**Crystals that contain nickel: densities of states near the Fermi level from calculation**

Using Elk at the LDA level, the densities of states near the Fermi level were worked out for 10 crystals that contain nickel, as the table shows. The structures used here had first been relaxed with PBEsol. The average atomic mass came from the formula alone, not from the calculations.

| crystal | mean atomic mass (u) | DOS within 0.2 eV of the Fermi level (states/eV per atom) |
|---|---|---|
| LaNi2Sn2 (I4/mmm) | 98.7 | 0.8 |
| TaNiSi (half-Heusler) | 89.2 | 0.7 |
| HfNi2 (cubic Laves) | 98.6 | 0.7 |
| Ni4CuAuSn2 (R-3m) | 91.6 | 0.5 |
| Al2NiRh (P4/mmm) | 53.9 | 0.4 |
| HfNi2PtSi4 (Pm) | 75.4 | 0.4 |
| Al7Ni (P-6m2) | 30.9 | 0.4 |
| NiIrSiGe (Pm) | 87.9 | 0.3 |
| Al2NiRu (Cmmm) | 53.4 | 0.2 |
| Co2NiSi6 (P-3m1) | 38.3 | 0.2 |

The 3 crystals that contain aluminium had a mean density of states near the Fermi level of 0.3 states/eV per atom, the rest one of 0.5 states/eV per atom. Where the density of states near the Fermi level was higher, the mean atomic mass was usually higher too. One exception was Al2NiRh compared with NiIrSiGe. Its density of states near the Fermi level was higher, at 0.4 states/eV per atom versus 0.3 states/eV per atom, but its mean atomic mass, at 53.9 u, was lower than the 87.9 u of NiIrSiGe. Not all of these crystals were necessarily makeable, and calculations like these could not tell. Some existed only on paper.